VASP 6.6.1 calculations at the SCAN level supplied the density of states near the Fermi level and Fermi velocity of the 17 crystals that contain niobium collected here. These calculations start from structures that had already been relaxed with PBEsol. One column stands apart: the mean atomic mass follows from the composition, not from the calculations.

```
crystal  structure  mean atomic mass (u)  DOS within 0.2 eV of the Fermi level (states/eV per atom)  mean Fermi velocity (×10⁵ m/s)
NbSiC2         R3m                    36                                                      0.431                             3.5
TiNbSiC        R3m                    45                                                      0.553                             4.5
NbC        WC type                    52                                                      0.763                             3.9
ZrNbSi2       Pmmm                    60                                                      0.516                             5.6
NbP        WC type                    62                                                      0.205                             3.5
TiNbGe2       Cmmm                    72                                                      0.446                             4.7
TaNbB2        Amm2                    74                                                      0.206                             6.3
HfNbN2      P4/mmm                    75                                                      0.409                             8.9
NbCo2Mo       Cmmm                    77                                                      0.838                             4.5
NbAlRh2     P4/mmm                    81                                                      0.488                             6.2
NbAs       WC type                    84                                                      0.177                             3.6
TaNbP2        Pmm2                    84                                                      0.165                             3.7
NbMo3         P2/m                    95                                                      0.456                             7.5
NbRu        P4/mmm                    97                                                      1.046                             5.0
NbRu          Cmmm                    97                                                      1.134                             4.7
NbRu     CsCl type                    97                                                      1.395                             3.4
NbAlIr2     P4/mmm                   126                                                      0.426                             7.1
```

TaNbP2 has the lowest density of states near the Fermi level in the set, 0.165 states/eV per atom, while that of NbRu (CsCl type) is the highest, at 1.395 states/eV per atom. In this table, density of states near the Fermi level and mean atomic mass show no clear relation. The density of states near the Fermi level of NbSiC2 is 0.431 states/eV per atom, almost that of NbAlIr2, 0.426 states/eV per atom. Their mean atomic masses, 36 u and 126 u, are clearly apart.